All entries in the table below, the lattice parameter c, Debye temperature and mean nearest-neighbour distance of 7 crystals with the hcp structure, are results of calculations with SevenNet-0 performed in SevenNet.

| crystal | c (Å) | elastic Debye temperature (K) | mean nearest-neighbour distance (Å) |
|---|---|---|---|
| Fe | 3.891 | 425.8 | 2.41 |
| Co | 4.014 | 397.9 | 2.47 |
| Ni | 4.064 | 464.6 | 2.48 |
| Pd | 4.563 | 263.7 | 2.80 |
| Pt | 4.576 | 199.9 | 2.81 |
| Al | 4.693 | 375.8 | 2.85 |
| Ti | 4.698 | 182.8 | 2.89 |

There is a general tendency for the mean nearest-neighbour distance to be smaller where the Debye temperature is higher. One exception is Ni: its Debye temperature of 464.6 K is higher than that of Fe (425.8 K), but its mean nearest-neighbour distance, 2.48 Å, is larger than the 2.41 Å of Fe.